The table below holds defect formation energy and maximum shift of a host atom for 6 hydrogen interstitials. All values were calculated with PBE+D3(BJ) using Quantum ESPRESSO 7.5.

```
crystal  crystal structure                            defect  defect formation energy (eV)  max. shift of a host atom (Å)
Sb2Se3                R-3m  H interstitial, cell of 36 atoms                          1.09                          0.146
Pb2I3Cl               P3m1  H interstitial, cell of 37 atoms                          2.11                          0.258
Se                  P3_221  H interstitial, cell of 28 atoms                          1.02                          0.294
BiF5                  I4/m  H interstitial, cell of 25 atoms                         -1.89                          0.420
BiSCl                 Pnma  H interstitial, cell of 25 atoms                          1.06                          0.484
BiSeBr                Pnma  H interstitial, cell of 25 atoms                          1.22                          0.494
```

The highest defect formation energy belongs to the H interstitial in Pb2I3Cl (2.11 eV) and the lowest to the H interstitial in BiF5 (-1.89 eV). No clear relation between maximum shift of a host atom and defect formation energy in this table. The 3 crystals that contain bismuth average 0.13 eV in defect formation energy. The others average 1.41 eV. The defects are neutral. Their energies refer to atoms exchanged with the pure elements.